## Comparing work function and density of states near the Fermi level across films that contain titanium

To get a feel for how such data can be read, we start from a table of 17 films that contain titanium. Their work function and density of states near the Fermi level were calculated with PBE in GPAW.

```
crystal,crystal structure,film,work function (eV),DOS within 0.2 eV of the Fermi level (states/eV per atom)
TiGaCo2(110),–,"8 Å, Ga at the surface",4.695,0.67
TiIrSi2(100),Pmn2_1,3.9 Å,4.667,1.02
TiGe2(100),Fddd,5.1 Å,4.639,0.50
TiMoSi2Ge2(100),C2,4.2 Å,4.541,0.49
TiNbRu2(110),P4/mmm,6.6 Å,4.493,0.77
Ti5C2N3(100),C2/m,4.4 Å,4.423,0.77
TiMnSb2(11-20),P-3m1,8.0 Å,4.422,0.72
TiAlAgRu(110),F-43m,6.6 Å,4.373,0.76
TiWN2(10-10),P-3m1,7.4 Å,4.280,0.54
HfTiSiC(010),Pmc2_1,4.8 Å,4.181,0.86
TiCu(001),P4/nmm,11.9 Å,4.141,1.16
TiCu2Mo(010),Pmn2_1,9.6 Å,4.132,0.89
TiNbGe4(110),F222,8.7 Å,4.066,0.73
ZrTiSi2(010),Pmc2_1,15.5 Å,3.735,0.64
ZrTiC2(001),–,"9 Å, Zr at the surface",3.542,0.21
ZrTiFe2H2(010),Amm2,6.0 Å,3.492,0.62
Ti2NCl(11-20),P-6m2,6.0 Å,3.208,0.92
```

For these crystals, the density of states near the Fermi level varies without any clear link to the work function.